Results for point defects in crystals that contain antimony: maximum shift of a host atom, defect formation energy and outward shift of the neighbours

Calculations with PBE in the unnamed code gave the maximum shift of a host atom, defect formation energy and outward shift of the neighbours listed here for 10 point defects in crystals that contain antimony.

```
crystal	crystal structure	defect	max. shift of a host atom (Å)	defect formation energy (eV)	mean outward shift of neighbours (Å)
Ga5In3Sb8	Pm	Sb vacancy (site 6 of 8), cell of 31 atoms	0.99	2.11	-0.05
InSb	wurtzite	Sb vacancy, cell of 35 atoms	0.68	2.02	-0.06
Ga4In2Sb5P	Pm	Ga vacancy (site 4 of 4), cell of 23 atoms	0.61	2.26	-0.23
FeSbO4	I-4m2	Sb vacancy, cell of 35 atoms	0.58	6.15	0.21
Ga4B2SbP5	P3m1	P-on-B antisite (site 2 of 2), cell of 36 atoms	0.34	-0.11	0.03
Mg6BiSbAs2	C2	Sb-on-As antisite (site 1 of 2), cell of 30 atoms	0.26	0.66	0.10
TaNb3Sb4	Pmm2	Sb-on-Ta antisite, cell of 32 atoms	0.19	2.37	0.10
GaIn2SbAs2	P3m1	Ga-on-In antisite (site 1 of 4), cell of 48 atoms	0.15	-0.06	-0.13
Ga3In2Sb5	C2	In-on-Ga antisite (site 1 of 2), cell of 30 atoms	0.14	0.14	0.13
La4BiSb3	Pm-3m	La vacancy (next to 2 Bi and 4 Sb), cell of 31 atoms	0.06	5.15	0.02
```

The Sb vacancy in FeSbO4 had the highest defect formation energy, 6.15 eV, and the P-on-B antisite in Ga4B2SbP5 the lowest, -0.11 eV. The values showed no evident connection between outward shift of the neighbours and defect formation energy. Averaged over the 5 crystals that contain gallium, the defect formation energy was 0.87 eV, compared with 3.27 eV for the others.

Energies were computed for neutral defects, with the pure elements as the reference for exchanged atoms.